Calculated change in volume per atom and distance to the site's neighbours for a set of point defects in crystals that contain selenium

Gathered in the table are 16 point defects in crystals that contain selenium, together with their change in volume per atom and distance to the site's neighbours as calculated with UPET using PET-OMat-S+D3(BJ).

```
crystal      crystal structure                                                                defect  change in volume (%)  mean distance to neighbours (Å)
Na3CaYSe4                P-43m                                            Pb-doped, cell of 36 atoms                  2.86                           3.0126
Ga2In2SeS3                P3m1  Hg-doped, +1.5% biaxial strain in the (0001) plane, cell of 32 atoms                 -0.59                           2.6913
WMoSe2S2                 P-6m2                                            Ta-doped, cell of 24 atoms                  0.73                           2.5519
GaIn3Te2Se2               P3m1                                            Cd-doped, cell of 32 atoms                 -0.35                           2.7917
Mo2SeS3                   P3m1                                            Bi-doped, cell of 24 atoms                  1.76                           2.8724
MgSe                 rock salt                                            Sb-doped, cell of 54 atoms                  1.20                           2.7984
SnSeS                   P2_1/m                                             P-doped, cell of 24 atoms                 -3.64                           2.6108
BiSb3Te5Se                 R3m                                             N-doped, cell of 40 atoms                 -2.26                           2.1678
ZrHfSe2S2                 P3m1  As-doped, +2.4% biaxial strain in the (0001) plane, cell of 24 atoms                 -0.14                           2.6502
Sn4Se3S5                  P3m1                                                              11.1% Br                  0.28                           2.8894
BiSbTe2Se                  R3m                                                              14.3% As                 -0.01                           2.9617
GaSe                       R3m                    7.14% Br, −1.5% biaxial strain in the (0001) plane                  0.58                           2.6402
Ga4TeSe2S                 P3m1                                            Sb-doped, cell of 32 atoms                 -0.67                           2.6354
GaInSeS                    R3m                                            Cd-doped, cell of 28 atoms                 -0.60                           2.6297
ZrSeS                     C2/m                                                                 25% N                 -2.70                           2.0682
Ga4Te2SeS                 P3m1                                                              12.5% Si                 -1.28                           2.5650
```

The change in volume per atom spans the range from -3.64 % for P-doped SnSeS to 2.86 % for Pb-doped Na3CaYSe4. In most of these crystals a larger change in volume per atom is matched by a larger distance to the site's neighbours, although this holds as a tendency rather than a rule. A counterexample is provided by Ta-doped WMoSe2S2, whose change in volume per atom is larger than that of Hg-doped Ga2In2SeS3 (0.73 % against -0.59 %) while its distance to the site's neighbours is smaller (2.5519 Å against 2.6913 Å).